For 8 point defects in crystals that contain lutetium, we calculated the gap between filled and empty levels and maximum shift of a host atom with r2SCAN, running VASP. Here is what came out.

| crystal | crystal structure | defect | gap between filled and empty levels (eV) | max. shift of a host atom (Å) |
|---|---|---|---|---|
| LuNiSb | half-Heusler | Sb-on-Ni antisite, cell of 24 atoms | 0.00 | 0.300 |
| LuYTa2O8 | C2 | Ta interstitial, cell of 25 atoms | 0.58 | 0.296 |
| LuAl3O6 | R3 | Lu vacancy, cell of 39 atoms | 0.28 | 0.213 |
| LuScAlInO6 | R3 | Al-on-Sc antisite, cell of 40 atoms | 3.99 | 0.173 |
| LuY2ScO6 | R3 | Sc-on-Y antisite (site 1 of 2), cell of 30 atoms | 4.73 | 0.149 |
| LuNiBi | half-Heusler | Bi vacancy, cell of 23 atoms | 0.00 | 0.111 |
| La2LuY3O9 | P3m1 | O vacancy (site 8 of 9), cell of 44 atoms | 1.38 | 0.074 |
| Lu2CdS4 | spinel | Cd vacancy, cell of 27 atoms | 0.00 | 0.040 |

The maximum shift of a host atom ranges from 0.040 Å for the Cd vacancy in Lu2CdS4 up to 0.300 Å for the Sb-on-Ni antisite in LuNiSb. As far as this table goes, the maximum shift of a host atom and the gap between filled and empty levels look unrelated.